Table of band gaps for crystals of three elements

The band gaps in this table belong to 10 crystals of three elements and result from calculations with RPBE in SIESTA 5.4.2. All calculations use geometries relaxed beforehand with PBE+D3(BJ). The column with the mean atomic mass follows from the formula and does not depend on the calculations.

```
crystal   structure  mean atomic mass (u)  band gap (eV)
LuAuCl4        C2/m                  85.6            2.0
GaAuCl4        C2/m                  68.1            1.3
AuBiCl4        C2/m                  91.3            1.2
ScAuCl4        C2/m                  64.0            1.1
W3Se2S4          Cm                  93.1            1.0
ZrHf2S6        C2/m                  71.2            0.8
TiBrN          Pmmn                  47.3            0.6
W4Te3Se5       P3m1                 126.1            0.6
VPtSe4         C2/m                  93.7            0.0
TiSnS4         P2/m                  49.1            0.0
```

A similar mean atomic mass does not guarantee a similar band gap: W3Se2S4 and VPtSe4 have 93.1 u and 93.7 u, but 1.0 eV and 0.0 eV. In this table the band gap does not follow the mean atomic mass in any clear way.

Measured band gaps are usually larger than those that RPBE gives.